This table gives the maximum shift of a host atom and defect formation energy of 11 ruthenium vacancies. The figures were calculated, using PBEsol within VASP.

```
crystal  crystal structure                                                                 defect  max. shift of a host atom (Å)  defect formation energy (eV)
IrRu5                  R32                   Ru vacancy (next to 3 Ir and 9 Ru), cell of 23 atoms                           0.04                         2.891
FeRuS4                P2/m  Ru vacancy, +1.5% biaxial strain in the (010) plane, cell of 23 atoms                           0.12                         2.757
MgRuSn4             I4/mcm                                           Ru vacancy, cell of 23 atoms                           0.05                         2.180
PtRu2                  R32                   Ru vacancy (next to 4 Pt and 8 Ru), cell of 23 atoms                           0.06                         1.804
Y2CoRu3               R-3m                                           Ru vacancy, cell of 23 atoms                           0.08                         1.763
TiNbRu2             P4/mmm                                           Ru vacancy, cell of 31 atoms                           0.12                         1.355
RuTe2                 Pa-3                                           Ru vacancy, cell of 23 atoms                           0.04                         1.208
RuSb2                 Pnnm                                           Ru vacancy, cell of 23 atoms                           0.12                         1.065
NbRuO4                Cmmm                                           Ru vacancy, cell of 23 atoms                           0.29                         0.842
RuSi                 P2_13                                           Ru vacancy, cell of 31 atoms                           0.17                         0.233
RuMoN2            P6_3/mmc                                           Ru vacancy, cell of 31 atoms                           0.13                        -2.384
```

There is a tendency, rather than a strict rule, for a larger maximum shift of a host atom to accompany a lower defect formation energy. One case running against this is the Ru vacancy in FeRuS4, whose maximum shift of a host atom (0.12 Å) exceeds that of the Ru vacancy in RuTe2 (0.04 Å) while its defect formation energy (2.757 eV) is higher than that of the Ru vacancy in RuTe2 (1.208 eV). Defect energies are for neutral defects, with atoms exchanged with the pure elements.